The table below lists the distance to the site's neighbours, maximum atomic spin moment and change in volume per atom of 7 point defects in crystals that contain molybdenum, as calculated with PBE+D3(BJ) in VASP.

| crystal | crystal structure | defect | mean distance to neighbours (Å) | max. spin moment of an atom (μB) | change in volume (%) |
|---|---|---|---|---|---|
| NbMoS4 | P-6m2 | Ti-doped, cell of 24 atoms | 2.4226 | 0.15 | −0.2 |
| VMoS4 | P-6m2 | W-doped, cell of 24 atoms | 2.3983 | 0.69 | 0.1 |
| VMoSe2S2 | P3m1 | W-doped, cell of 24 atoms | 2.4654 | 0.75 | 0.2 |
| VMoSeS3 | P3m1 | 8.33% P | 2.3602 | 0.82 | −0.5 |
| WMo3S8 | Imm2 | Fe-doped, cell of 24 atoms | 2.3238 | 1.76 | −0.6 |
| Mo2SeS3 | R3m | Fe-doped, cell of 24 atoms | 2.3328 | 1.79 | −0.6 |
| WMo3Se8 | Pmm2 | Fe-doped, cell of 24 atoms | 2.4581 | 1.89 | −0.3 |

Crystals with a larger distance to the site's neighbours tended to have a larger change in volume per atom as well. This tendency did not hold for Fe-doped WMo3Se8 and W-doped VMoS4. Although Fe-doped WMo3Se8 had the larger distance to the site's neighbours (2.4581 Å against 2.3983 Å), its change in volume per atom of −0.3 % was smaller than the 0.1 % of W-doped VMoS4.